### Transverse speed of sound, volume per atom and shear modulus for a set of crystals that contain beryllium

For this exercise I calculated the transverse speed of sound, volume per atom and shear modulus of 13 crystals that contain beryllium with SevenNet-0, running SevenNet, and collected the results in the table below.

\begin{tabular}{lrrrr}
\hline
crystal & structure & transverse speed of sound (km/s) & volume per atom (Å³) & shear modulus (GPa) \\
\hline
BeGeN2 & I-42d & 4.883 & 9.359 & 116.0 \\
ZnBeS2 & P3m1 & 3.291 & 17.374 & 35.9 \\
Be4CdS5 & I-4m2 & 3.178 & 16.381 & 31.6 \\
BeMoO4 & I-4 & 3.159 & 20.414 & 22.9 \\
BeWO4 & F-43m & 2.714 & 20.710 & 25.3 \\
Be4CdCu & F-43m & 2.566 & 10.476 & 36.9 \\
Be7HgTe2S6 & P3m1 & 2.562 & 17.741 & 27.3 \\
Be6BiAsP2 & Fmm2 & 2.382 & 15.048 & 25.0 \\
Be2AlNi3 & P-3m1 & 2.308 & 10.011 & 32.5 \\
Be2Ge & antifluorite & 2.229 & 13.442 & 18.5 \\
Be3CdTe2S2 & Cmm2 & 2.182 & 21.177 & 21.4 \\
Be4Te3O & P-43m & 2.040 & 17.491 & 21.5 \\
CsNaBeF4 & P6\_3 & 1.768 & 18.657 & 9.6 \\
\hline
\end{tabular}

Crystals with a higher transverse speed of sound mostly have a higher shear modulus as well. Not every pair fits. The shear modulus of BeMoO4 is lower than that of Be2AlNi3 (22.9 GPa against 32.5 GPa), although the transverse speed of sound of BeMoO4 is higher (3.159 km/s against 2.308 km/s). Of all entries, BeGeN2 has the highest transverse speed of sound, at 4.883 km/s, and CsNaBeF4 the lowest, at 1.768 km/s.